**Films with (100) faces: surface energy and mean nearest-neighbour distance**

Here, 10 films with (100) faces are listed with their surface energy and mean nearest-neighbour distance. Each value was computed with PBEsol in GPAW 26.7.0.

| crystal | crystal structure | film | surface energy (J/m²) | mean nearest-neighbour distance (Å) |
|---|---|---|---|---|
| Cd2Pb3Te5(100) | C2/m | 6.4 Å | 0.5 | 2.870 |
| NaAs(100) | P2_12_12_1 | 11.8 Å | 0.5 | 2.683 |
| WMoSi4(100) | C2/m | 15.6 Å | 2.7 | 2.565 |
| HfSi(100) | Pnma | 13.6 Å | 2.7 | 2.551 |
| Cu2GeTe3(100) | Imm2 | 8.5 Å | 0.4 | 2.531 |
| Al4CuAu(100) | I422 | 9.2 Å | 1.3 | 2.510 |
| NbAs(100) | I4_1md | 3.4 Å | 2.0 | 2.503 |
| Ga3Co(100) | P4_2/mnm | 9.3 Å | 1.8 | 2.361 |
| Si3C(100) | Pmn2_1 | 10.0 Å | 1.3 | 1.864 |
| AlPO4(100) | I-4 | 5.1 Å | 0.6 | 1.587 |

There is no obvious pattern linking the mean nearest-neighbour distance to the surface energy in these data. Compare WMoSi4(100) and Cu2GeTe3(100). Their mean nearest-neighbour distance is almost the same, 2.565 Å and 2.531 Å. Their surface energy is not, with 2.7 J/m² for WMoSi4(100) and 0.4 J/m² for Cu2GeTe3(100).